### Worked example: bulk modulus, longitudinal speed of sound and shear modulus of crystals that contain magnesium

We start with a table of 16 crystals that contain magnesium. Its columns show the bulk modulus, longitudinal speed of sound and shear modulus, each calculated with UPET at the PET-OMat-S level.

```
crystal               bulk modulus (GPa)  longitudinal speed of sound (km/s)  shear modulus (GPa)
CaMgAsI (Pmm2)                      22.8                                 3.2                    5
MgHg3Ge2Se8 (C2)                    27.0                                 2.8                   15
MgPbTeSe (P3m1)                     31.8                                 2.7                    2
MgCd2Te3 (I-4m2)                    34.7                                 3.2                   13
Mg5HgTe5S (Cm)                      35.8                                 3.5                   13
Mg4BeCdTe6 (Cm)                     36.9                                 3.7                   14
SrCaMg4Sb4 (P2/m)                   38.2                                 4.2                   25
MgZnTeSe (R3m)                      42.6                                 3.9                   18
MgCdHgSe3 (P3m1)                    43.6                                 3.4                   15
Mg2Hg2Ge3PbAs8 (C2)                 47.4                                 3.7                   22
Mg2Cd2Te3Se (Pmmm)                  48.5                                 3.8                   27
Mg2SeS (P3m1)                       49.2                                 5.2                   16
Mg3ZnSe3S (R3m)                     49.4                                 4.7                   19
Mg3Zn3TeSe3S2 (P31m)                50.3                                 4.5                   20
MgAg3 (Cu3Au type)                  74.8                                 3.7                   26
MgCu2SiS4 (I-42m)                   75.8                                 5.8                   30
```

The longitudinal speed of sound ranges from 2.7 km/s for MgPbTeSe up to 5.8 km/s for MgCu2SiS4. As a rule, crystals with a higher longitudinal speed of sound also have a higher bulk modulus, though there are exceptions. Compared with MgAg3, SrCaMg4Sb4 has the higher longitudinal speed of sound (4.2 km/s against 3.7 km/s), yet its bulk modulus of 38.2 GPa is lower than the 74.8 GPa of MgAg3.